Computed maximum shift of a host atom, defect formation energy and maximum gap near the Fermi level for hydrogen interstitials in crystals that contain nitrogen

This table lists 10 hydrogen interstitials in crystals that contain nitrogen with their maximum shift of a host atom, defect formation energy and maximum gap near the Fermi level. All values were calculated with PBE in VASP.

| crystal | crystal structure | defect | max. shift of a host atom (Å) | defect formation energy (eV) | max. gap near the Fermi level (eV) |
|---|---|---|---|---|---|
| BN | wurtzite | H interstitial, +2.4% biaxial strain in the (0001) plane, cell of 49 atoms | 0.430 | 4.374 | 2.78 |
| Al6GaBN8 | P-42m | H interstitial, cell of 33 atoms | 0.695 | 1.670 | 2.37 |
| Ti5SiN8 | I-4 | H interstitial, cell of 29 atoms | 0.116 | 0.190 | 1.07 |
| ScGaN2 | Cm | H interstitial, +1% biaxial strain in the (11-20) plane, cell of 33 atoms | 0.918 | 1.300 | 1.89 |
| Al3GaIn2N6 | P3m1 | H interstitial, cell of 37 atoms | 0.260 | 1.514 | 0.53 |
| Li2AlAgN2 | Pmn2_1 | H interstitial, cell of 25 atoms | 0.507 | 0.038 | 0.62 |
| Si3N4 | I-43d | H interstitial, cell of 29 atoms | 0.091 | 3.204 | 3.96 |
| Si3Ge3N8 | Imm2 | H interstitial, cell of 29 atoms | 0.152 | 2.804 | 1.91 |
| Al2GaN3 | Immm | H interstitial, cell of 31 atoms | 0.212 | 3.460 | 2.44 |
| Ga3InN4 | Amm2 | H interstitial, −0.5% biaxial strain in the (010) plane, cell of 33 atoms | 0.193 | 1.616 | 0.81 |

A larger maximum gap near the Fermi level usually goes with a higher defect formation energy in this table, with some exceptions. Against this tendency, the H interstitial in Ti5SiN8 has a larger maximum gap near the Fermi level than the H interstitial in Al3GaIn2N6 (1.07 eV against 0.53 eV) but a lower defect formation energy (0.190 eV against 1.514 eV). Of all entries, the H interstitial in BN has the highest defect formation energy (4.374 eV) and the H interstitial in Li2AlAgN2 the lowest (0.038 eV). For the defects, which are all neutral, energies are given relative to the pure elements as the source and sink of atoms.